**Films with (010) faces: surface energy and mean nearest-neighbour distance**

Here are 11 films with (010) faces. We calculated their surface energy and mean nearest-neighbour distance with MACE-MPA-0, using MACE.

| crystal | crystal structure | film | surface energy (J/m²) | mean nearest-neighbour distance (Å) |
|---|---|---|---|---|
| ZrO2(010) | P2_1/c | 5.2 Å | 2.1 | 2.0033 |
| TiW(010) | Cmmm | 9.0 Å | 2.2 | 2.7098 |
| MnW(010) | Cmm2 | 4.2 Å | 2.5 | 2.5303 |
| Mg2ZnCdO4(010) | Cm | 8.4 Å | 1.0 | 1.9810 |
| Mg2CdO3(010) | Immm | 9.0 Å | 0.5 | 2.1597 |
| Ta2O5(010) | Pmmn | 13.1 Å | 0.7 | 1.9392 |
| TiSi2(010) | Fddd | 10.3 Å | 2.0 | 2.5349 |
| Lu3InN4(010) | C2/m | 5.0 Å | 2.2 | 2.2769 |
| TaWMo2(010) | Cmm2 | 9.1 Å | 2.9 | 2.7269 |
| Al2AsN(010) | Cm | 7.1 Å | 0.5 | 2.0146 |
| TiSiO4(010) | Cmmm | 9.6 Å | 0.9 | 1.8257 |

Compare ZrO2(010) and Al2AsN(010). The mean nearest-neighbour distance is almost the same, 2.0033 Å and 2.0146 Å. The surface energy isn't: 2.1 J/m² against 0.5 J/m². Now compare the mean nearest-neighbour distance with the surface energy. A larger mean nearest-neighbour distance mostly comes with a higher surface energy.

Here's an exception. The mean nearest-neighbour distance of Mg2CdO3(010), 2.1597 Å, is larger than the 1.9810 Å of Mg2ZnCdO4(010). Even so, the surface energy of Mg2CdO3(010) is lower: 0.5 J/m², where Mg2ZnCdO4(010) has 1.0 J/m². Another exception is Al2AsN(010) and TiSiO4(010). Of the two, Al2AsN(010) has the larger mean nearest-neighbour distance, 2.0146 Å to 1.8257 Å. Yet the surface energy of Al2AsN(010) is lower, 0.5 J/m² to 0.9 J/m².